### Crystals of the CsCl type: mean nearest-neighbour distance and elastic constant C12

The following table collects the mean nearest-neighbour distance and elastic constant C12 for 11 crystals of the CsCl type. Every entry comes from a calculation with PBE in VASP 6.6.1.

\begin{tabular}{lrr}
\hline
crystal & mean nearest-neighbour distance (Å) & C12 (GPa) \\
\hline
RuGe & 2.6295 & 122.51 \\
CdCu & 2.7759 & 82.61 \\
CuHg & 2.8019 & 84.98 \\
RhGe & 2.6663 & 189.29 \\
InCu & 2.8547 & 72.54 \\
GaCo & 2.4956 & 155.90 \\
MgAu & 2.8596 & 73.03 \\
ZnNi & 2.5065 & 150.76 \\
PtGe & 2.7635 & 131.91 \\
LuMg & 3.2261 & 38.77 \\
AgSn & 3.0896 & 63.83 \\
\hline
\end{tabular}

Comparing the columns, crystals with a higher elastic constant C12 mostly have a smaller mean nearest-neighbour distance. Compare RhGe and ZnNi. RhGe has the higher elastic constant C12, 189.29 GPa against 150.76 GPa. But its mean nearest-neighbour distance, 2.6663 Å, is larger than the 2.5065 Å of ZnNi. Reading down the mean nearest-neighbour distance column, LuMg has the largest value at 3.2261 Å, and GaCo has the smallest at 2.4956 Å.